### Distance to the site's neighbours and change in volume per atom of point defects in crystals that contain zinc

This table gives distance to the site's neighbours and change in volume per atom for 14 point defects in crystals that contain zinc. They were computed in SevenNet at the SevenNet-l3i5 level.

```json
[
  {"crystal": "ZnWO4", "crystal structure": "P2/c", "defect": "S-doped, cell of 24 atoms", "mean distance to neighbours (Å)": 2.2441, "change in volume (%)": 21.668},
  {"crystal": "Mg2ZnCdO4", "crystal structure": "Pm", "defect": "25% Bi", "mean distance to neighbours (Å)": 2.3013, "change in volume (%)": 7.480},
  {"crystal": "ZnCdSeS", "crystal structure": "P3m1", "defect": "25% In", "mean distance to neighbours (Å)": 2.6113, "change in volume (%)": 4.470},
  {"crystal": "Mg2ZnCdS4", "crystal structure": "Pm", "defect": "Sb-doped, cell of 32 atoms", "mean distance to neighbours (Å)": 2.6779, "change in volume (%)": 2.664},
  {"crystal": "ZnTe", "crystal structure": "zinc blende", "defect": "Sn-doped, cell of 32 atoms", "mean distance to neighbours (Å)": 2.9517, "change in volume (%)": 1.937},
  {"crystal": "ZnCd2S3", "crystal structure": "P3m1", "defect": "As-doped, cell of 24 atoms", "mean distance to neighbours (Å)": 2.5833, "change in volume (%)": 1.562},
  {"crystal": "MgZn2CdO4", "crystal structure": "Pm", "defect": "6.25% F", "mean distance to neighbours (Å)": 2.2456, "change in volume (%)": 1.156},
  {"crystal": "Zn3MoN4", "crystal structure": "Pmn2_1", "defect": "C-doped, cell of 32 atoms", "mean distance to neighbours (Å)": 2.0263, "change in volume (%)": 0.712},
  {"crystal": "ZnNi", "crystal structure": "P4/mmm", "defect": "12.5% Fe", "mean distance to neighbours (Å)": 2.5970, "change in volume (%)": 0.681},
  {"crystal": "MgZn2O3", "crystal structure": "P3m1", "defect": "5.56% N", "mean distance to neighbours (Å)": 1.9989, "change in volume (%)": 0.170},
  {"crystal": "ZnCdO2", "crystal structure": "P3m1", "defect": "N-doped, cell of 36 atoms", "mean distance to neighbours (Å)": 2.0646, "change in volume (%)": -0.021},
  {"crystal": "MgZnSn2O6", "crystal structure": "R3", "defect": "Al-doped, cell of 40 atoms", "mean distance to neighbours (Å)": 1.9407, "change in volume (%)": -0.876},
  {"crystal": "ZnHgSe2", "crystal structure": "R3m", "defect": "Al-doped, −1% biaxial strain in the (0001) plane, cell of 28 atoms", "mean distance to neighbours (Å)": 2.4211, "change in volume (%)": -1.063},
  {"crystal": "RbZn4As3", "crystal structure": "P4/mmm", "defect": "Ca-doped, cell of 32 atoms", "mean distance to neighbours (Å)": 3.9728, "change in volume (%)": -2.098}
]
```

The largest distance to the site's neighbours in the table belongs to Ca-doped RbZn4As3, at 3.9728 Å, and the smallest to Al-doped MgZnSn2O6, at 1.9407 Å. No clear connection between the change in volume per atom and the distance to the site's neighbours appears in these data. The mean distance to the site's neighbours is 2.1325 Å for the 6 crystals that contain oxygen and 2.7302 Å for the others.